The table lists mean nearest-neighbour distance and surface energy for 14 films with (11-20) faces, calculated with SevenNet-l3i5 in SevenNet.

```
crystal            crystal structure    film  mean nearest-neighbour distance (Å)  surface energy (J/m²)
BaCd2BiSb(11-20)                P3m1   7.4 Å                               3.0480                   0.30
GaInSb2(11-20)                  P3m1  11.1 Å                               2.7173                   0.31
Ga4InSb5(11-20)                  R3m   6.7 Å                               2.6661                   0.33
GaAlSb2(11-20)                  P3m1   4.4 Å                               2.6353                   0.39
MnNiTe2(11-20)                  R-3m   7.6 Å                               2.6215                   0.52
GaIn4As5(11-20)                  R3m   8.5 Å                               2.6088                   0.41
AlInSbP(11-20)                   R3m   8.4 Å                               2.5182                   0.31
Ga2SbAs(11-20)                  P3m1   8.4 Å                               2.4945                   0.41
Ni2Pd(11-20)               CdI2 type   6.5 Å                               2.4520                   1.90
La2SO2(11-20)                  P-3m1   8.0 Å                               2.4232                   0.82
Ni2Pt2SiGe(11-20)               P3m1   3.9 Å                               2.2992                   1.32
Fe(11-20)                        hcp   3.6 Å                               2.2735                   1.97
Nb2C(11-20)                CdI2 type   6.3 Å                               2.1028                   2.63
NbB2(11-20)                   P6/mmm   6.2 Å                               1.9736                   1.93
```

Crystals with a larger mean nearest-neighbour distance mostly have a lower surface energy. The trend does not hold for GaAlSb2(11-20) and AlInSbP(11-20). GaAlSb2(11-20) has the larger mean nearest-neighbour distance, 2.6353 Å against 2.5182 Å, but its surface energy is higher, 0.39 J/m² against 0.31 J/m².

At 3.0480 Å, the mean nearest-neighbour distance of BaCd2BiSb(11-20) is the largest mean nearest-neighbour distance in the table. At 1.9736 Å, that of NbB2(11-20) is the smallest mean nearest-neighbour distance. The mean nearest-neighbour distance hardly separates Ga2SbAs(11-20) (2.4945 Å) from Ni2Pd(11-20) (2.4520 Å), while the surface energy does, at 0.41 J/m² and 1.90 J/m².